# Crystals that contain sulfur: density of states near the Fermi level and net spin moment per atom

This table contains calculated values of the density of states near the Fermi level and net spin moment per atom for 9 crystals that contain sulfur. The calculations were made with LDA in SIESTA 5.4.2. Relaxation of the crystal structures had been carried out with PBE+D3(BJ) in advance. The mean atomic mass column follows directly from the formula, not from the calculations.

```
crystal	structure	DOS within 0.2 eV of the Fermi level (states/eV per atom)	net moment per atom (μB)	mean atomic mass (u)
LiRu3S6	P-3m1	1.124	0.00	50.25
VReSe2S2	P-6m2	0.877	0.05	76.54
PtReSeS3	P3m1	0.866	0.00	92.74
NbVS4	P-6m2	0.810	0.09	45.35
TiReSeS3	P3m1	0.650	0.00	68.20
TiVS4	P2/m	0.583	0.00	37.84
VWTeS3	P3m1	0.493	0.08	76.43
HfVS4	P-6m2	0.413	0.10	59.61
HfVSe3S	P3m1	0.354	0.17	83.07
```

The highest density of states near the Fermi level in the table is found for LiRu3S6 (1.124 states/eV per atom), the lowest for HfVSe3S (0.354 states/eV per atom). Where the density of states near the Fermi level is higher, the net spin moment per atom is usually smaller. VReSe2S2 does not follow this tendency. Compared with TiReSeS3, it has the higher density of states near the Fermi level (0.877 states/eV per atom against 0.650 states/eV per atom), but the larger net spin moment per atom (0.05 μB against 0.00 μB). Calculations of this kind do not establish that every crystal listed can be synthesised, and some are known only as hypothetical structures.